### Calculated mean nearest-neighbour distance, effective electron mass and minimum direct gap for crystals that contain calcium

The following table holds calculated values of the mean nearest-neighbour distance, effective electron mass and minimum direct gap for 16 crystals that contain calcium. The calculations were done with r2SCAN in VASP 6.6.1. The mean atomic mass in the table was not calculated but follows from the formula of each crystal.

| crystal | structure | mean nearest-neighbour distance (Å) | mean atomic mass (u) | electron mass (mₑ) | minimum direct gap (eV) |
|---|---|---|---|---|---|
| Ca2AsF | P-3m1 | 2.856 | 43.5 | 0.178 | 0.374 |
| Ca4CI4 | I4/mmm | 2.946 | 75.5 | 0.182 | 0.420 |
| Ba2Ca2BiPS | I4mm | 2.974 | 89.5 | 0.259 | 0.737 |
| Ca3ZrSn2O9 | Cmmm | 2.140 | 39.5 | 0.329 | 3.831 |
| CaSe | rock salt | 2.972 | 59.5 | 0.399 | 3.461 |
| Ca2MgSe3 | P-3m1 | 2.867 | 56.9 | 0.426 | 3.470 |
| Ca3BiCl3 | Pm-3m | 3.002 | 62.2 | 0.467 | 2.162 |
| Ca2ZrSnO6 | I4/m | 2.133 | 38.6 | 0.592 | 4.934 |
| CaCN2 | R-3m | 1.539 | 20.0 | 0.595 | 4.837 |
| SrCaTi2O6 | I4mm | 2.039 | 31.9 | 0.639 | 2.387 |
| CaZr2PbO6 | P4/mmm | 2.229 | 52.6 | 0.702 | 3.376 |
| CaMoPb2O6 | Fm-3m | 2.142 | 64.6 | 0.745 | 2.122 |
| CaBr2 | Pnnm | 2.900 | 66.6 | 0.802 | 5.189 |
| Ca2TaBiO6 | Amm2 | 2.008 | 56.6 | 0.842 | 3.865 |
| CaCl2 | Pnnm | 2.745 | 37.0 | 0.910 | 6.063 |
| Ca4PdO6 | R-3c | 2.162 | 33.0 | 1.721 | 2.194 |

Where the mean atomic mass is higher, the mean nearest-neighbour distance is mostly larger too. An exception is seen with Ca2TaBiO6 and CaCl2: Ca2TaBiO6 has the higher mean atomic mass (56.6 u against 37.0 u), yet its mean nearest-neighbour distance (2.008 Å) is smaller than that of CaCl2 (2.745 Å). Although their mean atomic masses are nearly the same, 56.9 u for Ca2MgSe3 and 56.6 u for Ca2TaBiO6, the two differ clearly in mean nearest-neighbour distance: 2.867 Å for Ca2MgSe3, 2.008 Å for Ca2TaBiO6. The largest mean nearest-neighbour distance in the table is found for Ca3BiCl3 (3.002 Å), and the smallest for CaCN2 (1.539 Å).